Calculated volume per atom, maximum zone-centre phonon frequency without LO shift and bulk modulus of crystals of space group C2/m that contain nitrogen

Here are 11 crystals of space group C2/m that contain nitrogen with their volume per atom, maximum zone-centre phonon frequency without LO shift and bulk modulus, all calculated with MACE-MPA-0 in MACE.

| crystal | volume per atom (Å³) | max. phonon at Γ, no LO shift (cm⁻¹) | bulk modulus (GPa) |
|---|---|---|---|
| Y4AlN5 | 13.63 | 576.40 | 163.4 |
| Y3Sc2InN6 | 13.42 | 565.04 | 168.7 |
| Y2Sc5N7 | 12.53 | 636.20 | 183.3 |
| Sc5InN6 | 11.69 | 609.76 | 186.6 |
| Sc3Ga2N5 | 10.76 | 590.69 | 196.8 |
| Sc5Ga2N7 | 10.96 | 610.33 | 197.1 |
| Sc3AlN4 | 10.77 | 641.75 | 219.8 |
| Zr2Ti2NbN5 | 10.97 | 531.85 | 259.8 |
| Zr5WN6 | 11.87 | 466.72 | 262.3 |
| Ti2NbN3 | 9.98 | 561.42 | 267.5 |
| WMoN2 | 9.94 | 625.77 | 445.4 |

Of all the crystals here, Sc3AlN4 comes out with the highest maximum zone-centre phonon frequency without LO shift (641.75 cm⁻¹), while Zr5WN6 has the lowest (466.72 cm⁻¹). Sorting by volume per atom does not bring the maximum zone-centre phonon frequency without LO shift into any clear order in this set. The crystals that contain scandium (6 of them) have a mean maximum zone-centre phonon frequency without LO shift of 608.96 cm⁻¹, the others one of 552.43 cm⁻¹.